Set: 6 crystals that contain selenium. Quantities: net spin moments per atom. Source: LDA calculations in SIESTA 5.4.2. The crystal structures were relaxed beforehand with rev-vdW-DF2. The column of mean atomic mass needs no calculation. The formula fixes it.

```
crystal    structure  net moment per atom (μB)  mean atomic mass (u)
VWTe2Se2        P3m1                     0.108                107.99
ReSnSe4         P3m1                     0.119                103.47
TaFeSe4        P-6m2                     0.256                 92.11
FeSbSe4        P-6m2                     0.307                 82.25
VMoSe4         P-6m2                     0.125                 77.13
NbFeSe2O2       P2/m                     0.533                 56.45
```

Top of the range in net spin moment per atom: NbFeSe2O2, 0.533 μB. Bottom: VWTe2Se2, 0.108 μB. In most cases, where the net spin moment per atom is larger, the mean atomic mass is lower. The trend fails for TaFeSe4 against VMoSe4. Net spin moment per atom: 0.256 μB and 0.125 μB. Mean atomic mass: 92.11 u and 77.13 u. The mean atomic mass of TaFeSe4 is higher despite the larger net spin moment per atom.